## Density of states near the Fermi level and net spin moment per atom for a set of films with (001) faces

So far, 12 films with (001) faces have been calculated with PBEsol in FLEUR MaX-R8.1, and their density of states near the Fermi level and net spin moment per atom are listed in the table. Before these calculations, all structures were relaxed with PBE.

| crystal | crystal structure | film | DOS within 0.2 eV of the Fermi level (states/eV per atom) | net moment per atom (μB) |
|---|---|---|---|---|
| ZnNiO2(001) | – | 8 Å, Zn at the surface | 0.182 | 0.462 |
| MgNiO2(001) | – | 8 Å, Mg at the surface | 0.182 | 0.463 |
| FeNiCu3(001) | – | 11 Å, Fe at the surface | 0.743 | 0.685 |
| FeB(001) | Cmcm | 10.3 Å | 0.775 | 0.709 |
| Ni(001) | fcc | 5.3 Å | 1.690 | 0.716 |
| FeMo2(001) | – | 13 Å, Mo at the surface | 0.906 | 0.720 |
| FeRh2(001) | – | 12 Å, Fe at the surface | 1.549 | 1.127 |
| Co2Cu(001) | C2/m | 11.3 Å | 0.982 | 1.133 |
| Fe2Ni(001) | I4/mmm | 5.5 Å | 1.057 | 2.130 |
| Fe3Co2(001) | – | 7 Å, Co at the surface | 1.021 | 2.272 |
| Mn2Fe3(001) | – | 7 Å, Mn at the surface | 1.069 | 2.470 |
| Fe(001) | – | 7 Å, Fe at the surface | 1.121 | 2.654 |

As a rule, a larger net spin moment per atom goes along with a higher density of states near the Fermi level in this table. The trend does not hold for Fe3Co2(001) and Ni(001). Although Fe3Co2(001) has the larger net spin moment per atom (2.272 μB against 0.716 μB), its density of states near the Fermi level is lower: 1.021 states/eV per atom against 1.690 states/eV per atom. The largest net spin moment per atom in the table belongs to Fe(001), at 2.654 μB, and the smallest to ZnNiO2(001), at 0.462 μB. Of the crystals listed, 8 contain iron. Their mean net spin moment per atom is 1.596 μB, while the remaining ones average 0.694 μB.